Calculated mean nearest-neighbour distance, density and formation energy of crystals that contain gallium

The mean nearest-neighbour distance, density and formation energy given here for 17 crystals that contain gallium are results of PBE calculations run in the unnamed plane-wave code. The mean atomic mass follows from the chemical formula alone.

```
crystal,structure,mean nearest-neighbour distance (Å),density (g/cm³),mean atomic mass (u),formation energy (eV/atom)
La3Ga2In3Tl,P-6,3.0277,7.44,122.8,-0.509
AlGaCo2Cu2As2,P2_1,2.3532,7.23,61.4,-0.143
LaYGa2O6,R32,2.0591,6.53,46.3,-2.623
GaInN2,Pmn2_1,2.0132,6.41,53.1,-0.114
ZnGa2O4,spinel,2.0044,5.92,38.4,-1.753
GaB5Sb5As,Cm,2.2510,5.84,67.3,0.341
GaInSbAs,Cm,2.5996,5.31,95.3,-0.180
GaInSbAs,P3m1,2.6371,5.30,95.3,-0.184
GaIn2As3,Cm,2.5688,5.26,87.4,-0.251
YSc3GaN5,R3m,2.2595,5.13,36.4,-1.414
AlGa7As6N2,R3m,2.2865,5.04,62.0,-0.186
NaGaTeSe,P4/mmm,2.8700,4.98,74.8,-0.347
Al2Ga3AsN4,R3m,1.9933,4.83,39.4,-0.554
GaInS3,R3c,2.4371,4.48,56.1,-0.503
AlGaInTe2S2,Pm,2.5292,4.45,75.8,-0.398
AlGa7P6N2,R3m,2.2233,4.11,45.6,-0.318
Al3Ga2Sb2P3,R3m,2.4448,3.80,55.7,-0.316
```

The table shows no clear relation between the mean atomic mass and the density. The highest density in the table belongs to La3Ga2In3Tl, at 7.44 g/cm³, and the lowest to Al3Ga2Sb2P3, at 3.80 g/cm³. LaYGa2O6 and AlGa7P6N2 have nearly the same mean atomic mass (46.3 u and 45.6 u) but clearly different densities (6.53 g/cm³ and 4.11 g/cm³).